Computed ionisation energy, electron affinity, surface energy and minimum direct gap of films with (10-10) faces

Below are calculated ionisation energy, electron affinity, surface energy and minimum direct gap for 12 films with (10-10) faces. The calculations used PBEsol and ran in GPAW.

```
crystal           crystal structure    film  ionisation energy (eV)  electron affinity (eV)  surface energy (J/m²)  minimum direct gap (eV)
AlF3(10-10)                    R-3c   7.1 Å                    9.75                   3.689                  0.967                      6.1
LiGaS2(10-10)                 P-3m1  12.2 Å                    6.29                   4.882                  0.523                      1.6
MgSn2Br6(10-10)               P-31m   6.2 Å                    6.05                   3.736                  0.186                      2.4
Sc2GaInO6(10-10)              P-3m1   8.7 Å                    6.01                   3.985                  1.037                      2.1
MgO(10-10)                 wurtzite   5.7 Å                    5.62                   2.631                  1.349                      3.1
AlAs(10-10)                wurtzite   6.9 Å                    5.43                   3.906                  0.698                      1.7
InP(10-10)                 wurtzite   7.2 Å                    5.19                   4.010                  0.591                      1.2
LiSbTe2(10-10)                P-3m1  11.1 Å                    4.99                   4.239                  0.374                      1.0
RhAgO2(10-10)              P6_3/mmc   5.3 Å                    4.80                   4.600                  1.084                      0.3
KSnAs(10-10)                 P6_3mc   3.6 Å                    4.32                   3.703                  0.445                      0.9
LiYSi(10-10)                  P-62m   6.0 Å                    3.07                   2.771                  1.464                      0.4
NaSrAs(10-10)                 P-62m   6.7 Å                    2.96                   2.662                  0.746                      0.3
```

As a rule, the minimum direct gap goes up with the ionisation energy. It is a tendency, not a law. LiGaS2(10-10) and MgO(10-10) go against the trend. The ionisation energy is 6.29 eV for LiGaS2(10-10) and 5.62 eV for MgO(10-10). But the minimum direct gap is 1.6 eV for LiGaS2(10-10) and 3.1 eV for MgO(10-10), so it is smaller for LiGaS2(10-10).